The following values of the formation energy, entropy at 298 K and shear modulus refer to 8 crystals that contain arsenic and were obtained from PET-OMAD-S calculations performed with UPET.

```
crystal     structure  formation energy (eV/atom)  entropy at 298 K (J/(K·mol of atoms))  shear modulus (GPa)
In4Sb3As        P-43m                     -0.0946                                   43.0                 20.7
BaSrCd4As4       C2/m                     -0.6204                                   43.1                 27.4
AlIn2AsP2       I-4m2                     -0.2989                                   31.2                 30.6
Ga3InAs4        P-4m2                     -0.2699                                   35.5                 31.8
AlGa2AsP2       I-4m2                     -0.4208                                   27.3                 42.2
Y4As3P          Pm-3m                     -1.6110                                   32.9                 49.4
Li4Zn4AsP3      P-43m                     -0.5396                                   26.0                 49.9
B3SbAs2         I-4m2                      0.1495                                   18.4                 88.6
```

No consistent relation between the entropy at 298 K and the formation energy can be seen in these data. With 0.1495 eV/atom, B3SbAs2 shows the highest formation energy of the set, while Y4As3P, with -1.6110 eV/atom, shows the lowest. For the subset of 4 crystals that contain phosphorus, the average formation energy amounts to -0.7176 eV/atom, whereas the other crystals give an average of -0.2088 eV/atom.